Results for crystals that contain rubidium: volume per atom, formation energy and maximum atomic spin moment

Listed below are 16 crystals that contain rubidium with their volume per atom, formation energy and maximum atomic spin moment. All values were calculated with PBE+U, using VASP 6.6.1.

| crystal | volume per atom (Å³) | formation energy (eV/atom) | max. spin moment of an atom (μB) |
|---|---|---|---|
| Rb3K3NiO4 (P6_3mc) | 20.8 | -1.223 | 1.8 |
| Rb4Ni2O5 (P2_1/c) | 19.6 | -1.252 | 2.0 |
| Rb6Co2O5 (P4_2/mnm) | 23.0 | -1.368 | 2.5 |
| CsRb3Co2O4 (P-1) | 24.4 | -1.403 | 2.5 |
| Cs2Rb3Fe3O6 (I-42d) | 21.8 | -1.561 | 4.1 |
| Rb3MnPdO4 (Cmcm) | 20.1 | -1.575 | 3.8 |
| RbNa2CrO3 (Pnma) | 16.2 | -1.741 | 3.0 |
| RbMnPtF5 (Imma) | 17.2 | -2.407 | 4.7 |
| RbMnAgF6 (Imma) | 16.7 | -2.453 | 3.6 |
| Rb2InNiF6 (Fm-3m) | 16.6 | -2.629 | 1.8 |
| RbCa2V3O10 (P4/mmm) | 12.8 | -2.657 | 0.0 |
| Rb2MnInF6 (P-3m1) | 20.8 | -2.719 | 4.7 |
| Rb3MnZn2F9 (P6_3/mmc) | 15.8 | -2.883 | 4.7 |
| RbMnF4 (P2_1/c) | 16.3 | -2.963 | 3.9 |
| RbMnCrF6 (Imma) | 16.9 | -3.072 | 4.7 |
| RbEu2Nb3O10 (P4/mmm) | 15.4 | -3.138 | 6.7 |

The volume per atom ranges from 12.8 Å³ for RbCa2V3O10 to 24.4 Å³ for CsRb3Co2O4. As a rule, though with exceptions, a crystal with a higher formation energy here also has a larger volume per atom. RbNa2CrO3 and Rb2MnInF6 are an exception. The formation energy of RbNa2CrO3, -1.741 eV/atom, exceeds that of Rb2MnInF6, -2.719 eV/atom, yet the volume per atom of RbNa2CrO3 is smaller: 16.2 Å³ against 20.8 Å³. RbCa2V3O10 and RbMnCrF6 give one more counter-example. With the higher formation energy of the two, -2.657 eV/atom against -3.072 eV/atom, RbCa2V3O10 still has the smaller volume per atom: 12.8 Å³ against 16.9 Å³.